# Calculated formation energy and elastic constant C33 of crystals of space group P-3m1

Below are 17 crystals of space group P-3m1 with their formation energy and elastic constant C33, calculated with MACE-MPA-0 using MACE.

```
crystal,formation energy (eV/atom),C33 (GPa)
LaLuSc2O6,-3.663,202.6
GdScO3,-3.519,167.6
Ba3Zr2PbO9,-2.869,221.3
Sc3GaCu4O8,-2.235,336.4
CsRbCl2,-2.024,30.4
YInCu2O4,-1.880,261.8
AlGa3Ag4O8,-1.550,425.2
Zr3CN2,-1.497,454.1
Y2PTe2O,-1.091,124.2
Hf5MoC4,-0.577,296.7
Ta2VC3,-0.547,545.1
Sn3Te2S,-0.331,54.2
TiNbC2,-0.324,491.3
CaGe2Sn2,-0.175,51.0
MnZnTe2,-0.173,71.9
Al6NiAg3,-0.101,142.1
Cu2Pt3,0.123,273.3
```

The elastic constant C33 does not follow the formation energy in any clear way. Crystals that contain scandium (3 of them) average -3.139 eV/atom in formation energy, against -0.930 eV/atom for the remainder.